GPAW was used to calculate density and volume per atom at the PBEsol+D3 level for 10 elemental crystals, and the table reports the values obtained.

| crystal | structure | density (g/cm³) | volume per atom (Å³) |
|---|---|---|---|
| Te | P3_221 | 6.9 | 30.898 |
| C | P6_3/mmc | 3.6 | 5.601 |
| Ca | bcc | 1.7 | 40.162 |
| P | Cmce | 3.0 | 17.011 |
| Mg | I4/mmm | 1.8 | 22.044 |
| Au | bcc | 19.2 | 16.992 |
| Sb | R-3m | 7.0 | 29.057 |
| Al | fcc | 2.8 | 15.922 |
| I | Fmmm | 5.4 | 39.051 |
| N | P4_2/mnm | 1.2 | 19.241 |

No clear relation between density and volume per atom is seen in this table. Mean atomic mass (u) divided by volume per atom (Å³), times 1.6605, gives the density in g/cm³. The largest volume per atom in the table belongs to Ca (40.162 Å³), the smallest to C (5.601 Å³).